The table lists the density, volume per atom and effective electron mass of 8 crystals that contain carbon, calculated with r2SCAN in the unnamed code.

```
crystal          density (g/cm³)  volume per atom (Å³)  electron mass (mₑ)
HfSi7C8 (R3m)                4.4                 10.99                 0.5
K2PtC2 (P-3m1)               4.2                 23.73                 0.3
CuCNO (Cm)                   3.3                 13.27                 1.3
Si4Ge3CO16 (C2)              3.1                 13.26                 0.6
BaMgC4 (Cmmm)                3.0                 19.65                 0.5
K4TiCO6 (C2)                 2.6                 16.50                 0.6
Mg3BeC2 (Pn-3m)              2.5                 11.77                 0.3
Si3CO8 (P1)                  2.2                 13.97                 0.6
```

The density varies without a clear pattern when the crystals are ordered by effective electron mass.